### Net spin moment per atom and density of states near the Fermi level for crystals that contain vanadium

We calculated net spin moment per atom and density of states near the Fermi level for 14 crystals that contain vanadium. The method was SCAN. The program was VASP. The results are listed below. Before these calculations, all structures had been relaxed with PBE.

```
crystal           net moment per atom (μB)  DOS within 0.2 eV of the Fermi level (states/eV per atom)
TaVSe5 (Pm)                          0.035                                                       0.44
TaVTe8 (P422)                        0.097                                                       0.22
Sr2VO4 (I4/mmm)                      0.143                                                       0.30
TiVO4 (Imm2)                         0.167                                                       0.18
TiVO4 (I-4m2)                        0.167                                                       0.55
LiVC2O6 (R32)                        0.200                                                       0.34
Hf2TiVN4 (P2/m)                      0.213                                                       0.24
HfVP2 (Imm2)                         0.238                                                       0.41
NbVC2 (P-6m2)                        0.294                                                       0.51
Nb2VCN2 (P-3m1)                      0.315                                                       0.64
VO2 (rutile)                         0.333                                                       0.46
VO2 (P4_2/mnm)                       0.333                                                       0.46
V3Ga (P6_3/mmc)                      0.484                                                       0.89
HfVNiSi2 (I-4m2)                     0.530                                                       0.62
```

The net spin moments per atom mostly follow the densities of states near the Fermi level. A crystal with a higher density of states near the Fermi level usually has a larger net spin moment per atom. Compare TaVSe5 with Hf2TiVN4. The density of states near the Fermi level of TaVSe5, 0.44 states/eV per atom, is higher than the 0.24 states/eV per atom of Hf2TiVN4. The net spin moment per atom of TaVSe5, 0.035 μB, is smaller than the 0.213 μB of Hf2TiVN4. This goes against the tendency.